This table lists the maximum gap near the Fermi level and defect formation energy of 10 selenium vacancies. All values were calculated with PBEsol in VASP.

| crystal | crystal structure | defect | max. gap near the Fermi level (eV) | defect formation energy (eV) |
|---|---|---|---|---|
| GeSe | – | Se vacancy, sheet, cell of 35 atoms | 0.47 | 1.970 |
| BaCu2Se2 | I4/mmm | Se vacancy, cell of 24 atoms | 0.49 | 2.615 |
| NaCuSe | P4/nmm | Se vacancy, cell of 23 atoms | 0.83 | 2.648 |
| Ga2Se3 | Cc | Se vacancy (site 3 of 3), cell of 29 atoms | 1.28 | 2.580 |
| Zn3SeS2 | P3m1 | Se vacancy (site 2 of 2), cell of 35 atoms | 1.39 | 3.264 |
| Zn2SeS | R3m | Se vacancy (site 1 of 2), cell of 31 atoms | 1.42 | 3.437 |
| Cd2SeS | P-4m2 | Se vacancy, +1.5% biaxial strain in the (001) plane, cell of 31 atoms | 1.44 | 2.782 |
| BiSeCl | Pnma | Se vacancy, cell of 23 atoms | 1.46 | 1.387 |
| ZnSe | wurtzite | Se vacancy, cell of 35 atoms | 1.50 | 3.507 |
| MgSe | wurtzite | Se vacancy, cell of 35 atoms | 1.81 | 1.465 |

Of all crystals here, the Se vacancy in MgSe has the largest maximum gap near the Fermi level: 1.81 eV. The Se vacancy in GeSe has the smallest maximum gap near the Fermi level: 0.47 eV. There is no clear link between the maximum gap near the Fermi level and the defect formation energy here. Here is a pair with almost the same maximum gap near the Fermi level: the Se vacancy in Cd2SeS at 1.44 eV, the Se vacancy in BiSeCl at 1.46 eV. The defect formation energy tells them apart. It is 2.782 eV for the Se vacancy in Cd2SeS and 1.387 eV for the Se vacancy in BiSeCl.

The defect energies are for neutral defects, with atoms exchanged with the pure elements.